## Data set: densities of states near the Fermi level of crystals of space group P3m1 that contain carbon

We calculate the densities of states near the Fermi level of 9 crystals of space group P3m1 that contain carbon with PBEsol, running GPAW, and collect the results in this table. The calculations start from structures already relaxed with PBE. The formula alone fixes the mean atomic mass, so this column is not a calculated result.

\begin{tabular}{lrr}
\hline
crystal & DOS within 0.2 eV of the Fermi level (states/eV per atom) & mean atomic mass (u) \\
\hline
SiC & 0.23 & 20.05 \\
NbSi2Ge2C & 0.41 & 51.06 \\
TiMoC & 0.64 & 51.94 \\
Si3Ge2SnC2 & 0.22 & 46.53 \\
SiGe2C & 0.14 & 46.34 \\
Si3Ge2PbC2 & 0.21 & 57.59 \\
TiVSnC & 0.89 & 57.38 \\
Ti2Mo2CN3 & 0.64 & 42.71 \\
GeSn3C2 & 0.23 & 75.46 \\
\hline
\end{tabular}

The table's highest density of states near the Fermi level belongs to TiVSnC (0.89 states/eV per atom), its lowest to SiGe2C (0.14 states/eV per atom). The density of states near the Fermi level and the mean atomic mass show no clear relation in this table. For the 3 crystals that contain titanium, the density of states near the Fermi level averages 0.72 states/eV per atom, compared with 0.24 states/eV per atom for the rest.